# Density, volume per atom, effective electron mass and minimum direct gap for crystals of two elements

For 10 crystals of two elements we calculated the density, volume per atom, effective electron mass and minimum direct gap with PBEsol in the unnamed plane-wave code. The values are set out in the following table.

| crystal | structure | density (g/cm³) | volume per atom (Å³) | electron mass (mₑ) | minimum direct gap (eV) |
|---|---|---|---|---|---|
| Sb2O5 | P2_1/c | 6.65 | 11.55 | 0.20 | 0.4 |
| WSe3 | P4/ncc | 6.13 | 28.49 | 0.32 | 0.5 |
| SiGe | P2_1/m | 3.93 | 21.30 | 0.26 | 0.5 |
| Cu2S | P4_32_12 | 6.25 | 14.10 | 0.29 | 1.0 |
| RuP2 | Pnnm | 6.32 | 14.28 | 0.66 | 1.0 |
| SnO2 | P4_2/nmc | 7.32 | 11.40 | 0.15 | 1.0 |
| In2O3 | Pbca | 7.36 | 12.53 | 0.15 | 1.0 |
| WO3 | P6/mmm | 6.43 | 14.97 | 0.25 | 1.4 |
| GeO2 | P4_2/mnm | 6.14 | 9.43 | 0.23 | 1.6 |
| AcCl3 | P6_3/m | 4.92 | 28.14 | 0.87 | 5.0 |

A larger effective electron mass tends to go with a larger volume per atom, although not in every case. This does not hold for every pair. GeO2 has the larger effective electron mass (0.23 mₑ against 0.15 mₑ for In2O3), yet its volume per atom is smaller: 9.43 Å³ against 12.53 Å³.